## Computed minimum direct gaps for crystals of two elements

For 12 crystals of two elements, the minimum direct gaps were calculated with LDA using Elk 10.4.9, and the results are collected below. Lattice parameters and atomic positions were fixed at the values from an HSE06+D3 relaxation. Mean atomic masses follow directly from the formulas and are not calculation results.

```
crystal,structure,minimum direct gap (eV),mean atomic mass (u)
SiS2,CdI2 type,1.854,30.74
AsCl3,R-3,3.763,45.32
ZrS2,CdI2 type,1.554,51.78
MoS2,P6_3/mmc,1.738,53.36
SnS2,P6_3mc,1.467,60.94
GaSe,R3m,0.770,74.35
ZrSe2,R-3m,1.001,83.06
MoSe2,P6_3/mmc,1.494,84.63
SnSe2,CdI2 type,1.062,92.22
Sb2Se3,P-3m1,0.153,96.09
HfSe2,R-3m,1.293,112.14
Sb2Te3,P-3m1,0.269,125.26
```

The largest minimum direct gap in the table belongs to AsCl3 (3.763 eV), the smallest minimum direct gap to Sb2Se3 (0.153 eV). Across the table, a larger minimum direct gap generally occurs with a lower mean atomic mass. Exceptions exist. One is HfSe2, whose minimum direct gap of 1.293 eV is larger than the 0.770 eV of GaSe, while its mean atomic mass of 112.14 u is higher than the 74.35 u of GaSe.